# Table of mean nearest-neighbour distance and electron affinity, films with (10-10) faces

For 9 films with (10-10) faces, mean nearest-neighbour distance and electron affinity were computed. The method was PBEsol, and the program was the unnamed code. The table shows the results.

| crystal | crystal structure | film | mean nearest-neighbour distance (Å) | electron affinity (eV) |
|---|---|---|---|---|
| Cs5RbCl6(10-10) | P-3m1 | 4.2 Å | 3.1381 | 1.27 |
| Pb2SeS(10-10) | R-3m | 6.1 Å | 2.7422 | 4.23 |
| K2HfSb2S6(10-10) | P-3 | 5.9 Å | 2.6096 | 3.53 |
| CdSe(10-10) | wurtzite | 7.4 Å | 2.5660 | 4.37 |
| Ga2InP3(10-10) | P6_3mc | 3.4 Å | 2.3236 | 3.47 |
| Sc2InN3(10-10) | P-3m1 | 14.0 Å | 2.1420 | 3.40 |
| Mg2Zn3CdO6(10-10) | P31m | 14.9 Å | 1.9557 | 4.31 |
| AlInCu2O4(10-10) | P-3m1 | 5.3 Å | 1.8648 | 4.36 |
| AlN(10-10) | wurtzite | 16.2 Å | 1.8570 | 2.93 |

Cs5RbCl6(10-10) has the largest mean nearest-neighbour distance in the table, 3.1381 Å. The smallest mean nearest-neighbour distance belongs to AlN(10-10), with 1.8570 Å. No clear link between the mean nearest-neighbour distance and the electron affinity appears here. Compare AlInCu2O4(10-10) and AlN(10-10). The mean nearest-neighbour distance is 1.8648 Å and 1.8570 Å, nearly equal. The electron affinity is 4.36 eV and 2.93 eV, clearly different.